Here we look at 8 crystals of space group P3m1 that contain oxygen. For each one, the table gives the band gap, density and mean nearest-neighbour distance as calculated with LDA using GPAW.

| crystal | band gap (eV) | density (g/cm³) | mean nearest-neighbour distance (Å) |
|---|---|---|---|
| LaLuO3 | 3.997 | 8.649 | 2.25 |
| CdCuO2 | 0.000 | 6.706 | 1.98 |
| LaYO3 | 4.000 | 6.445 | 2.28 |
| ZnCuO2 | 0.000 | 6.068 | 1.91 |
| LaScO3 | 3.554 | 5.856 | 2.16 |
| YAlO3 | 3.097 | 4.782 | 1.95 |
| CaZn2O3 | 1.217 | 4.711 | 1.96 |
| MgZnO2 | 1.836 | 4.453 | 1.94 |

The largest mean nearest-neighbour distance belongs to LaYO3, at 2.28 Å. At the other end sits ZnCuO2, whose mean nearest-neighbour distance of 1.91 Å is the smallest in the table. One trend stands out: when the mean nearest-neighbour distance is larger, the band gap is in most cases larger too. Looking closely, CdCuO2 and MgZnO2 do not fit the pattern. The mean nearest-neighbour distance is 1.98 Å for CdCuO2 and 1.94 Å for MgZnO2, while the band gap is 0.000 eV for CdCuO2 and 1.836 eV for MgZnO2, so the band gap of CdCuO2 is smaller. Two crystals, YAlO3 and CaZn2O3, have nearly equal mean nearest-neighbour distance (1.95 Å, 1.96 Å). Their band gap, on the other hand, is clearly different: 3.097 eV compared with 1.217 eV.